Calculations with Stillinger-Weber in LAMMPS were performed for 11 crystals of space group P3m1, and the resulting elastic constant C33 and minimum optical phonon frequency are collected in the table below.

<table>
<tr><th>crystal</th><th>C33 (GPa)</th><th>min. optical phonon at Γ (cm⁻¹)</th></tr>
<tr><td>Hg3TeSeS</td><td>82</td><td>21.2</td></tr>
<tr><td>Zn2Cd2Te2SeS</td><td>106</td><td>45.2</td></tr>
<tr><td>Hg3Te2Se</td><td>70</td><td>32.7</td></tr>
<tr><td>Hg6Te2Se3S</td><td>79</td><td>20.6</td></tr>
<tr><td>Zn2HgTe3</td><td>73</td><td>37.4</td></tr>
<tr><td>Cd5HgSe4S2</td><td>104</td><td>32.6</td></tr>
<tr><td>Zn6Cd2Se3S5</td><td>134</td><td>30.1</td></tr>
<tr><td>ZnCd2HgTe4</td><td>71</td><td>31.0</td></tr>
<tr><td>Zn5HgS6</td><td>120</td><td>32.7</td></tr>
<tr><td>Cd4HgS5</td><td>120</td><td>24.5</td></tr>
<tr><td>Cd5HgSe2S4</td><td>112</td><td>35.4</td></tr>
</table>

- The minimum optical phonon frequency ranges from 20.6 cm⁻¹ for Hg6Te2Se3S to 45.2 cm⁻¹ for Zn2Cd2Te2SeS.
- The values of the minimum optical phonon frequency and of the elastic constant C33 show no evident relation to each other in this table.
- For Hg3Te2Se and Cd5HgSe4S2, the minimum optical phonon frequency is almost equal (32.7 cm⁻¹ and 32.6 cm⁻¹), while the elastic constant C33 is clearly not (70 GPa and 104 GPa).